We calculate the distance to the site's neighbours, change in volume per atom, density of states near the Fermi level and substitution energy of 13 antimony-doped crystals with r2SCAN in the unnamed plane-wave code and collect the values in the table below.

| crystal | crystal structure | defect | mean distance to neighbours (Å) | change in volume (%) | DOS within 0.4 eV of the Fermi level (states/eV per atom) | substitution energy (eV) |
|---|---|---|---|---|---|---|
| Cu2GeSe3 | Imm2 | Sb-doped, cell of 30 atoms | 2.52 | 1.479 | 0.237 | 1.36 |
| La5Pb3 | P6_3/mcm | Sb-doped, cell of 32 atoms | 3.60 | -0.621 | 0.903 | -1.12 |
| RhGe | P2_13 | Sb-doped, cell of 32 atoms | 2.91 | 2.115 | 0.257 | 0.68 |
| TiTa2Si2 | P4/mbm | Sb-doped, cell of 30 atoms | 2.72 | 2.296 | 0.403 | 2.76 |
| Nb5Si3 | P6_3/mcm | Sb-doped, cell of 32 atoms | 2.89 | 1.686 | 0.569 | 1.41 |
| Ni2Ge | P6_3/mmc | Sb-doped, cell of 36 atoms | 2.58 | 1.643 | 0.558 | 0.81 |
| MoSiC2 | P6_3mc | Sb-doped, cell of 32 atoms | 2.11 | 2.545 | 0.443 | 2.99 |
| HfSi2 | Cmcm | Sb-doped, cell of 30 atoms | 2.79 | 2.096 | 0.285 | 1.12 |
| Pd5SnP | P4/mmm | Sb-doped, cell of 28 atoms | 2.86 | 0.286 | 0.417 | 0.60 |
| TiTaSi4 | Amm2 | Sb-doped, cell of 30 atoms | 2.78 | 3.013 | 0.422 | 2.33 |
| Zr3Ti3SiGe2 | P-62m | Sb-doped, cell of 54 atoms | 2.88 | 0.757 | 0.627 | 0.08 |
| InP | rock salt | Sb-doped, cell of 32 atoms | 2.91 | 2.298 | 0.460 | 0.57 |
| TaGe2 | P6_222 | Sb-doped, cell of 27 atoms | 2.86 | 1.757 | 0.301 | 0.99 |

The table shows a tendency for the distance to the site's neighbours to decrease as the substitution energy increases. Sb-doped Nb5Si3 and Sb-doped Ni2Ge go against this tendency: Sb-doped Nb5Si3 has the higher substitution energy (1.41 eV against 0.81 eV), yet its distance to the site's neighbours is larger (2.89 Å against 2.58 Å). The distance to the site's neighbours peaks at 3.60 Å for Sb-doped La5Pb3 and bottoms out at 2.11 Å for Sb-doped MoSiC2.

The defects are neutral, and their energies refer to atoms exchanged with the pure elements.